The following table gathers 19 crystals that contain yttrium, together with their mean nearest-neighbour distance and maximum atomic spin moment as calculated at the PBE level in GPAW.

\begin{tabular}{lrrr}
\hline
crystal & structure & mean nearest-neighbour distance (Å) & max. spin moment of an atom (μB) \\
\hline
Y2MgTiS6 & P-6m2 & 2.510 & 0.14 \\
YTiO3 & P6\_3/mmc & 2.057 & 0.17 \\
LaYRu6Sn4 & P6/mmm & 2.777 & 0.37 \\
YNi5 & P6/mmm & 2.495 & 0.39 \\
Y3TiO6 & R3 & 2.135 & 0.68 \\
YTiO3 & R-3c & 2.066 & 0.71 \\
LaYCo4P4 & C2/m & 2.394 & 0.75 \\
YTi3O6 & R3 & 2.034 & 0.80 \\
YCo2 & cubic Laves & 2.684 & 1.16 \\
YFeCu & Imma & 2.707 & 1.79 \\
YMnAs2 & P4/nmm & 2.652 & 1.87 \\
YFe2 & cubic Laves & 2.720 & 1.93 \\
YMn6Ge4Sn2 & P-6m2 & 2.653 & 2.13 \\
Y2Al3Fe & R-3m & 2.853 & 2.18 \\
YFe3 & R-3m & 2.585 & 2.24 \\
YFeO3 & cubic perovskite & 2.048 & 2.36 \\
LaYCr2O6 & R3 & 2.049 & 2.53 \\
YCr2BiO6 & R3 & 2.085 & 2.71 \\
YFeNi4O8 & F-43m & 1.981 & 3.48 \\
\hline
\end{tabular}

- Of all the crystals here, YFeNi4O8 has the largest maximum atomic spin moment (3.48 μB), while Y2MgTiS6 has the smallest (0.14 μB).
- A plot of the mean nearest-neighbour distance against the maximum atomic spin moment would show the points scattered without a clear trend.
- Averaged over the 5 crystals that contain titanium, the maximum atomic spin moment comes to 0.50 μB, compared with 1.85 μB for the rest of the table.